Computed density and mean nearest-neighbour distance for crystals of space group P4/nmm

For this table we took 17 crystals of space group P4/nmm and ran MACE-MPA-0 calculations in MACE 0.3.16 to get their density and mean nearest-neighbour distance. Mean atomic mass was taken straight from the formula rather than from the calculations.

```
crystal    density (g/cm³)  mean atomic mass (u)  mean nearest-neighbour distance (Å)
KYTiO4                4.10                    34                                2.075
SrSbP                 4.50                    80                                2.655
NaMnSb                4.59                    67                                2.910
LiZrSiAs              4.98                    50                                2.618
AlCoGe                5.86                    53                                2.426
Cd3SiO5               6.10                    49                                1.918
ZrCoP2                6.20                    53                                2.435
ZrTiN2                6.26                    42                                2.124
TiNiGe                7.00                    60                                2.494
ZrCd                  7.57                   102                                3.128
HfSiTe                8.44                   111                                2.757
GaAuTe2               8.63                   130                                2.875
NiCu                  8.86                    61                                2.495
NiPdGe                9.42                    79                                2.426
Bi                    9.98                   209                                3.280
LaAlPt2Si            10.09                   117                                2.661
HfCd                 10.98                   145                                3.093
```

As a tendency rather than a strict rule, the crystals with the higher mean atomic masses also had the larger mean nearest-neighbour distances. One exception was NiPdGe against LiZrSiAs. NiPdGe had the higher mean atomic mass (79 u against 50 u), yet its mean nearest-neighbour distance was smaller, 2.426 Å against 2.618 Å. Looking down the mean nearest-neighbour distance column, Bi came out on top with 3.280 Å, while Cd3SiO5 was at the other end with 1.918 Å.